The table below lists the gap between filled and empty levels and maximum atomic spin moment of 10 point defects in crystals that contain aluminium, all calculated with PBEsol in the unnamed plane-wave code.

| crystal | crystal structure | defect | gap between filled and empty levels (eV) | max. spin moment of an atom (μB) |
|---|---|---|---|---|
| Al5As2P3 | I-4m2 | As vacancy, cell of 49 atoms | 0.066 | 0.0 |
| Al2SeS | – | As-doped, sheet, cell of 32 atoms | 0.322 | 0.2 |
| LiAl10CuO16 | P2/m | Al vacancy (site 2 of 5), cell of 27 atoms | 0.000 | 0.9 |
| AlN | wurtzite | far pair of Na dopants, cell of 48 atoms | 0.045 | 0.3 |
| LuAlGa2O6 | R3 | Zn-doped, cell of 40 atoms | 0.000 | 0.1 |
| Ba2TaAlO6 | Fm-3m | Zn-doped, cell of 40 atoms | 0.000 | 0.1 |
| ScAlO3 | R3c | 25% Pb | 0.064 | 0.1 |
| Al2GaInN4 | Cm | Ga vacancy (site 2 of 2), cell of 31 atoms | 0.000 | 0.5 |
| ScAlN2 | P4/mmm | Al vacancy, cell of 31 atoms | 0.000 | 0.1 |
| AlPO4 | I-4 | Al-on-P antisite, −1% biaxial strain in the (001) plane, cell of 30 atoms | 0.545 | 0.4 |

Knowing the maximum atomic spin moment of a crystal in this set tells you little about its gap between filled and empty levels.